Calculations with PBE, carried out in VASP, gave the band gaps of 12 crystals that contain bromine shown in the table. The mean atomic mass in the table was obtained from the chemical formula and was not a result of the calculations.

| crystal | structure | mean atomic mass (u) | band gap (eV) |
|---|---|---|---|
| Cs2CuAsBr6 | Fm-3m | 88.37 | 0.234 |
| Zn2BrN | P3m1 | 56.17 | 0.161 |
| Cs2PbPBr | Cmmm | 116.78 | 0.000 |
| MoSBr | F-43m | 69.30 | 0.778 |
| Li6BrClO2 | P4/mmm | 18.90 | 4.609 |
| CsSrBrCl2 | P4/mmm | 74.27 | 4.635 |
| Zn3Ge3P4Br4 | Imm2 | 61.25 | 0.000 |
| Mn2PBr | R-3m | 55.19 | 0.667 |
| RbMnBr3 | P6_3/mmc | 76.02 | 1.171 |
| Au4BrN3Cl2 | C2 | 98.07 | 0.173 |
| LaYBr3Cl3 | P-6 | 71.73 | 3.384 |
| K3PBr6 | Fm-3m | 62.77 | 2.537 |

In this set of crystals, the mean atomic mass varied without any apparent dependence on the band gap. For Li6BrClO2 and CsSrBrCl2, the band gap was almost equal, 4.609 eV versus 4.635 eV, while the mean atomic mass was 18.90 u for Li6BrClO2 and 74.27 u for CsSrBrCl2. Grouping the crystals showed that the 4 that contain chlorine had an average band gap of 3.200 eV, while the remaining ones had an average of 0.694 eV.

Calculations with PBE generally underestimate band gaps relative to measurement.